## A table of volume per atom and density for crystals that contain indium

This table lists the volume per atom and density of 19 crystals that contain indium. All values were calculated with PET-OMAD-S in UPET 0.3.1.

```
crystal,structure,volume per atom (Å³),density (g/cm³)
Al2GaInO6,R3,9.82,5.7
Sc2InN3,Immm,11.61,5.9
YSc4InN6,C2/m,11.91,5.4
Ga2InP3,R3,21.82,4.4
YSc4InN6,Pm,11.90,5.4
In4Sb3As,Amm2,32.92,5.7
In2CuSn2,I4/mmm,22.72,7.8
Li4In2CdPd,R3m,17.01,5.8
AlGaInSb3,P3m1,30.66,5.2
Ga2InBP4,Pm,18.90,4.3
Al3InSb2As2,Pm,27.11,4.5
VInHg2As4,I-4,25.86,7.0
InAu3,I4/mmm,17.89,16.4
In2Au3Sb,C2/m,20.94,12.5
Ga3In2AsN6,P3m1,13.24,6.2
Y3AlIn2N6,P4mm,12.95,6.5
Al5InN6,P31m,11.19,4.1
Ga2In2AsN3,P3m1,16.00,6.3
In2SbP3,P-6m2,21.12,5.8
```

In this set, InAu3 has the highest density: 16.4 g/cm³. Al5InN6 lies at the other end, with 4.1 g/cm³. In this table, knowing the density of a crystal tells you little about its volume per atom. The two are not clearly linked. The density follows from two numbers: the mean atomic mass and the volume per atom. Divide the first by the second. If they are in u and Å³, the factor 1.6605 converts the result to g/cm³. Take In4Sb3As and Li4In2CdPd. By density they are almost twins, at 5.7 g/cm³ and 5.8 g/cm³. By volume per atom they differ clearly, at 32.92 Å³ and 17.01 Å³. These results say nothing about whether each crystal can be made. A few of them are known only on paper.